### Films with (110) faces: electron affinity, ionisation energy and band gap

The table below holds the electron affinity, ionisation energy and band gap for 16 films with (110) faces. All values are computed with r2SCAN in the unnamed code. Before these calculations, the crystal structures were relaxed with PBE.

```
crystal	crystal structure	film	electron affinity (eV)	ionisation energy (eV)	band gap (eV)
MgZnSe2(110)	P4/mmm	10.9 Å	5.13	5.338	0.205
TaAgS3(110)	Cmcm	13.2 Å	5.57	5.783	0.215
ReMoTe2S2(110)	Imm2	10.2 Å	4.47	4.706	0.231
Na2FeCoF6(110)	C2/m	8.9 Å	3.77	4.035	0.265
TiTaO4(110)	I4_1md	9.5 Å	4.31	4.596	0.286
Cu2P2O7(110)	C2/m	15.6 Å	6.21	6.726	0.512
Sn4PbTe4Se(110)	I4mm	12.8 Å	3.63	4.303	0.668
Pb6Te2SeS3(110)	P2/m	11.5 Å	4.09	4.827	0.739
InAs(110)	zinc blende	6.5 Å	4.36	5.142	0.783
GeSn(110)	zinc blende	8.8 Å, H-capped	3.85	4.686	0.831
InCuSe2(110)	I-42d	6.2 Å	4.33	5.334	1.004
Na5La3Dy2O10(110)	–	8 Å, Dy at the surface	1.75	3.105	1.360
GeO2(110)	rutile	9.5 Å	6.35	8.039	1.686
Ba2ZnMoO6(110)	Fm-3m	11.6 Å	3.48	5.689	2.208
V2Cd2O7(110)	C2/m	11.1 Å	4.54	7.545	3.008
K2MgMnF6(110)	C2/m	12.4 Å	0.88	3.962	3.084
```

On the whole, a larger electron affinity goes with a higher ionisation energy in this table. ReMoTe2S2(110) has a larger electron affinity than Ba2ZnMoO6(110) (4.47 eV against 3.48 eV), yet its ionisation energy is lower (4.706 eV against 5.689 eV). Of all the crystals here, GeO2(110) has the highest ionisation energy (8.039 eV) and Na5La3Dy2O10(110) the lowest ionisation energy (3.105 eV). I split the table into the 6 crystals that contain oxygen and the others. The mean ionisation energy is 5.950 eV for the first group and 4.812 eV for the second.